## Band gaps calculated for crystals that contain caesium

In this example, 14 crystals that contain caesium are compared. Their band gaps were calculated with HSE06+D3(BJ), using VASP 6.6.1. For the relaxation of the crystal structures, which was done before these calculations, PBEsol had been used. Unlike the other values, the mean atomic mass is not a calculated result. It is taken from the formula.

```json
[
  {"crystal": "CsCl", "structure": "rock salt", "band gap (eV)": 6.306, "mean atomic mass (u)": 84.2},
  {"crystal": "Cs2LiGaH6", "structure": "P-3m1", "band gap (eV)": 2.726, "mean atomic mass (u)": 34.9},
  {"crystal": "Cs2NaLaBr2Cl4", "structure": "P4/mmm", "band gap (eV)": 4.396, "mean atomic mass (u)": 72.9},
  {"crystal": "CsPbI3", "structure": "cubic perovskite", "band gap (eV)": 1.861, "mean atomic mass (u)": 144.2},
  {"crystal": "Cs3Rb2I3Br2", "structure": "I4/mmm", "band gap (eV)": 4.812, "mean atomic mass (u)": 111.0},
  {"crystal": "CsSnI3", "structure": "cubic perovskite", "band gap (eV)": 0.687, "mean atomic mass (u)": 126.5},
  {"crystal": "Cs2LiGaF6", "structure": "P-3m1", "band gap (eV)": 8.791, "mean atomic mass (u)": 45.6},
  {"crystal": "Cs2GeI6", "structure": "Fm-3m", "band gap (eV)": 0.000, "mean atomic mass (u)": 122.2},
  {"crystal": "Cs3Rb5O4", "structure": "R3m", "band gap (eV)": 1.531, "mean atomic mass (u)": 74.2},
  {"crystal": "CsAu", "structure": "CsCl type", "band gap (eV)": 1.046, "mean atomic mass (u)": 164.9},
  {"crystal": "Cs2NaLaBr2Cl4", "structure": "I4/mmm", "band gap (eV)": 6.112, "mean atomic mass (u)": 72.9},
  {"crystal": "CsKBr2", "structure": "P-3m1", "band gap (eV)": 5.550, "mean atomic mass (u)": 83.0},
  {"crystal": "Cs2SnPbI6", "structure": "P4/mmm", "band gap (eV)": 1.196, "mean atomic mass (u)": 135.3},
  {"crystal": "CsPbBr3", "structure": "cubic perovskite", "band gap (eV)": 2.091, "mean atomic mass (u)": 116.0}
]
```

When the crystals are compared in pairs, the one with the higher mean atomic mass usually has the smaller band gap. The trend does not hold everywhere. Compared with Cs2LiGaH6, CsCl has a higher mean atomic mass (84.2 u against 34.9 u), but its band gap is larger (6.306 eV against 2.726 eV). The smallest band gap in this set, 0.000 eV, belongs to Cs2GeI6, and the largest band gap, 8.791 eV, belongs to Cs2LiGaF6.